LDA calculations in VASP give the volume per atom, Fermi velocity, density of states near the Fermi level and density shown below for 6 crystals of space group Pmma.

| crystal | volume per atom (Å³) | mean Fermi velocity (×10⁵ m/s) | DOS within 0.2 eV of the Fermi level (states/eV per atom) | density (g/cm³) |
|---|---|---|---|---|
| SiC | 10.432 | 7.5 | 0.22 | 3.2 |
| ZnCu | 11.908 | 11.8 | 0.25 | 9.0 |
| CoW | 12.409 | 4.1 | 0.82 | 16.2 |
| TiCu | 13.198 | 2.9 | 1.10 | 7.0 |
| TiPt | 14.816 | 3.4 | 1.01 | 13.6 |
| PtW | 14.831 | 4.0 | 0.65 | 21.2 |

A larger volume per atom mostly goes with a lower Fermi velocity. Compared with TiCu, PtW has a larger volume per atom (14.831 Å³, 13.198 Å³) and still a higher Fermi velocity (4.0 ×10⁵ m/s, 2.9 ×10⁵ m/s). The largest volume per atom belongs to PtW (14.831 Å³), the smallest to SiC (10.432 Å³).